### Table of volume per atom, formation energy and density for crystals that contain molybdenum

This table covers 9 crystals that contain molybdenum. For each it gives volume per atom, formation energy and density, as calculated with PET-MAD-S 1.6 using UPET.

| crystal | structure | volume per atom (Å³) | formation energy (eV/atom) | density (g/cm³) |
|---|---|---|---|---|
| AlMoSi | P3_212 | 14.15 | -0.439 | 5.91 |
| ZrNbMo2N4 | Cmmm | 10.79 | -0.822 | 8.31 |
| MoAs | P6_3/mmc | 16.23 | -0.244 | 8.74 |
| W2MoSi3Ge3 | C2 | 14.09 | -0.077 | 10.03 |
| TaMo3C4 | Pm-3m | 10.58 | -0.098 | 10.14 |
| TaMoC2 | P-6 | 11.50 | -0.090 | 10.86 |
| WMo3N4 | P6_3mc | 10.05 | -0.486 | 10.90 |
| NbWMo | P-3m1 | 16.53 | -0.039 | 12.48 |
| Pt9Mo | P-6m2 | 15.49 | -0.027 | 19.85 |

Where the density is higher, the formation energy is mostly higher as well. One exception is WMo3N4 against W2MoSi3Ge3. WMo3N4 has the higher density (10.90 g/cm³ against 10.03 g/cm³), but its formation energy is lower: -0.486 eV/atom against -0.077 eV/atom.